A table of density and lattice parameter a for crystals of the NiAs type

Below are calculated values of the density and lattice parameter a for 12 crystals of the NiAs type, obtained with PBE in Quantum ESPRESSO. Unlike the other columns, the mean atomic mass comes straight from the chemical formula and was not calculated.

| crystal | density (g/cm³) | mean atomic mass (u) | a (Å) |
|---|---|---|---|
| CaSi | 2.26 | 34.08 | 3.58 |
| LiI | 4.10 | 66.92 | 4.23 |
| MgTe | 4.73 | 75.95 | 4.23 |
| BaO | 6.01 | 76.66 | 3.83 |
| RuGe | 9.19 | 86.85 | 3.46 |
| PdSe | 8.20 | 92.70 | 3.88 |
| GeSn | 6.31 | 95.67 | 4.12 |
| GaTe | 6.26 | 98.66 | 4.10 |
| WN | 16.08 | 98.92 | 2.85 |
| SiPb | 7.63 | 117.64 | 3.97 |
| ZnAu | 11.36 | 131.18 | 4.03 |
| PtTe | 11.93 | 161.34 | 4.30 |

The largest lattice parameter a in the table belongs to PtTe, at 4.30 Å, while WN has the smallest, at 2.85 Å. We see no clear connection between the density and the lattice parameter a among these crystals. Averaged over the 3 crystals that contain tellurium, the lattice parameter a is 4.21 Å, whereas the remaining crystals average 3.77 Å.

Volumes from PBE tend to be slightly larger than measured ones, which makes the densities slightly too low.